## Table of minimum direct gap and mean nearest-neighbour distance: single layers

For 14 single layers I calculated the minimum direct gap and mean nearest-neighbour distance with LDA, using GPAW. The results are in the table.

| crystal | minimum direct gap (eV) | mean nearest-neighbour distance (Å) |
|---|---|---|
| BP | 0.8 | 1.836 |
| PtO2 | 2.3 | 1.999 |
| NbSbC2 | 1.7 | 2.067 |
| GaGeTe | 1.1 | 2.486 |
| ScInS3 | 2.5 | 2.505 |
| AlSb | 1.7 | 2.524 |
| In2SeS | 1.9 | 2.550 |
| CdCl2 | 4.0 | 2.590 |
| GaSbTe2S | 0.7 | 2.716 |
| CdBr2 | 3.3 | 2.733 |
| GeSb2Te2S2 | 0.4 | 2.746 |
| Pb2TeSe | 0.8 | 2.863 |
| CdI2 | 2.6 | 2.936 |
| GeBi2Te4 | 0.7 | 2.975 |

The minimum direct gap ranges from 0.4 eV for GeSb2Te2S2 to 4.0 eV for CdCl2. The minimum direct gap and the mean nearest-neighbour distance do not appear to be related in any clear way here. Averaged over the 3 crystals that contain cadmium, the minimum direct gap is 3.3 eV. For the rest it is 1.3 eV.